**Crystals of space group Cmmm and their calculated band gap on the k-point mesh and net spin moment per atom**

For 10 crystals of space group Cmmm, the band gap on the k-point mesh and net spin moment per atom were calculated with r2SCAN using VASP 6.6.1, and the results are collected in the table below. Prior to these calculations, the crystal structures were relaxed with PBE+U. A gap below 0.1 eV counts as zero. It should be kept in mind that the mean atomic mass follows from the formula and is therefore not an outcome of the calculations.

| crystal | mean atomic mass (u) | gap on the k-point mesh (eV) | net moment per atom (μB) |
|---|---|---|---|
| Ba4TaCrO8 | 65.0 | 2.34 | 0.0 |
| NaLa4FeO8 | 54.5 | 0.95 | 0.0 |
| NiPdPt2O6 | 65.1 | 0.92 | 0.0 |
| Ta2VCrO8 | 49.4 | 0.79 | 0.0 |
| K2Ta5CrO15 | 55.4 | 0.46 | 0.1 |
| MnCoPt2O6 | 60.0 | 0.00 | 0.0 |
| La4TlNiO8 | 67.6 | 0.00 | 0.1 |
| La4NiAgO8 | 60.7 | 0.00 | 0.1 |
| V3ZnO6 | 31.4 | 0.00 | 0.4 |
| Li5CoOF5 | 17.1 | 0.00 | 0.2 |

The net spin moment per atom and the band gap on the k-point mesh tend to move in opposite directions: crystals with a larger net spin moment per atom mostly show a smaller band gap on the k-point mesh. The tendency does not hold for K2Ta5CrO15 and MnCoPt2O6. The net spin moment per atom is 0.1 μB for K2Ta5CrO15 and 0.0 μB for MnCoPt2O6, but the band gap on the k-point mesh of K2Ta5CrO15, 0.46 eV, is larger than the 0.00 eV of MnCoPt2O6. Among the 3 crystals that contain chromium, the band gap on the k-point mesh averages 1.20 eV, whereas the remaining crystals average 0.27 eV.

Some of the crystals considered here exist only on paper, and calculations of this kind cannot reveal which of them can be made.